A table of distance to the site's neighbours and change in volume per atom for point defects in crystals that contain titanium

This table shows the distance to the site's neighbours and change in volume per atom of 9 point defects in crystals that contain titanium. None of the values is measured: all were calculated in MACE 0.3.16 with MACE-MPA-0.

| crystal | crystal structure | defect | mean distance to neighbours (Å) | change in volume (%) |
|---|---|---|---|---|
| HfTi5N6 | P2/m | 20% W | 2.1620 | 0.4 |
| TiAu | P4/nmm | 12.5% Ag | 3.0004 | 0.1 |
| HfTiC2 | R-3m | 14.3% Nb | 2.2568 | -0.9 |
| TiNiSi2 | Pmmm | 12.5% Ta, +1.5% biaxial strain in the (010) plane | 2.6749 | 0.5 |
| TiAl3 | Cu3Au type | Nb-doped, cell of 32 atoms | 2.8140 | 0.2 |
| Ti2CrN3 | P-3m1 | 25% W | 2.1771 | 1.3 |
| TiZn3 | Cu3Au type | 12.5% Zr | 2.8452 | 1.6 |
| TiCdNi | P-62m | 11.1% Au | 2.8548 | 1.9 |
| TiNbN2 | I4_1/amd | 12.5% S | 2.3883 | 7.0 |

For these crystals the distance to the site's neighbours does not follow the change in volume per atom in any clear way. The distance to the site's neighbours of TiAu with 12.5% Ag, 3.0004 Å, is the largest in the table, while that of HfTi5N6 with 20% W, 2.1620 Å, is the smallest.